## Results for crystals that contain iodine: mean nearest-neighbour distance and elastic constant C44

This table contains 11 crystals that contain iodine together with their mean nearest-neighbour distance and elastic constant C44. None of the values were taken from elsewhere, since I calculated all of them with PBE+D3(BJ) in VASP.

```
crystal    structure  mean nearest-neighbour distance (Å)  C44 (GPa)
ZnCdAsI         P3m1                                 2.60          5
HgIBr          P-4m2                                 2.75          5
BiSbI6            R3                                 3.04          6
Mg2AsI           R3m                                 2.60          6
Sn3PbI8        P-3m1                                 3.19          7
Sc2Te2ICl       P3m1                                 2.80         10
Bi2Te2ICl       P3m1                                 3.05         11
LaYGeI2          R3m                                 3.06         12
As2Te2ICl       P3m1                                 2.82         14
RhAsI           P3m1                                 2.55         14
ZrPI            P3m1                                 2.69         15
```

At the top of the range for mean nearest-neighbour distance is Sn3PbI8 with 3.19 Å, and at the bottom is RhAsI with 2.55 Å. I could not find any clear relation between the elastic constant C44 and the mean nearest-neighbour distance in this table.